### Table of formation energy and mean nearest-neighbour distance for crystals that contain sulfur

I ran PBE calculations in GPAW for 7 crystals that contain sulfur, and the table collects their formation energy and mean nearest-neighbour distance. The mean atomic mass column comes from the chemical formula alone.

```
crystal,structure,formation energy (eV/atom),mean atomic mass (u),mean nearest-neighbour distance (Å)
Zn3Cd3C2S2,Cmm2,0.3154,62.2,2.26
Hg2TeS,R-3m,-0.0034,140.2,2.89
Ag3PS4,I-42m,-0.1770,60.4,2.27
NaCoCuS2,P3m1,-0.4813,41.9,2.42
Zn2Cd2SeS3,Pm,-0.6772,66.3,2.44
LiBS2,I-42d,-0.8086,20.5,2.07
Mg4CdTe4S,Imm2,-0.8548,75.2,2.69
```

Crystals with a larger mean nearest-neighbour distance mostly have a higher mean atomic mass as well, though not in every case. One exception is NaCoCuS2: its mean nearest-neighbour distance is larger than that of Zn3Cd3C2S2 (2.42 Å against 2.26 Å), yet its mean atomic mass is lower (41.9 u against 62.2 u).